### Volume per atom and formation energy across crystals of space group P4_2/mnm

The table below collects the volume per atom and formation energy for 10 crystals of space group P4_2/mnm, computed with PBE in VASP.

```
crystal    volume per atom (Å³)  formation energy (eV/atom)
CoPb3Sb                    25.9                        0.09
Ni4RuW10                   14.5                        0.05
Mn4Ru5Mo6                  14.5                        0.05
YNi4Ge2                    14.2                       -0.53
V10Pd4Ru                   14.1                       -0.11
TbNi4P2                    13.0                       -0.84
YNi4P2                     12.9                       -0.84
HfFe4Si2                   12.5                       -0.49
ZrMn4P2                    12.3                       -0.74
ZrFe4P2                    12.2                       -0.72
```

There's a trend here: go to a larger volume per atom and the formation energy tends to be higher too. Take TbNi4P2 and ZrFe4P2, though. The volume per atom of TbNi4P2 is larger, 13.0 Å³ to 12.2 Å³, but its formation energy, at -0.84 eV/atom, is lower than the -0.72 eV/atom of ZrFe4P2.